### Effective hole mass and minimum optical phonon frequency for a set of crystals that contain sodium

We report the effective hole mass and minimum optical phonon frequency of 13 crystals that contain sodium. The values were obtained from PBEsol calculations in VASP 6.6.1.

```
crystal     structure  hole mass (mₑ)  min. optical phonon at Γ (cm⁻¹)
CsNa2CuS2        P4mm           1.075                              -65
NaBrO3            R3m           0.921                              -57
NaLiH4N2         Fdd2           1.157                              -43
K2Na3I5        I4/mmm           1.125                               16
Na3LiI4         P-43m           1.281                               19
Na2CuBr3        P-3m1           1.831                               25
NaLiHgTe2       P-4m2           0.171                               31
NaBeBi       P6_3/mmc           0.153                               37
NaInS2         Pna2_1           0.733                               49
K3Na2Cl5         Immm           1.820                               51
NaHfCu3Se4      P-43m           0.671                               72
NaLuC4             Cm           3.443                              108
NaYS2            R-3m           0.542                              128
```

The data give no clear sign that the minimum optical phonon frequency depends on the effective hole mass. NaLuC4 shows the largest effective hole mass, 3.443 mₑ. At the other end, NaBeBi has the smallest effective hole mass, 0.153 mₑ. The table reports imaginary phonon frequencies with a negative sign. Any such frequency implies that the structure is not stable in this form.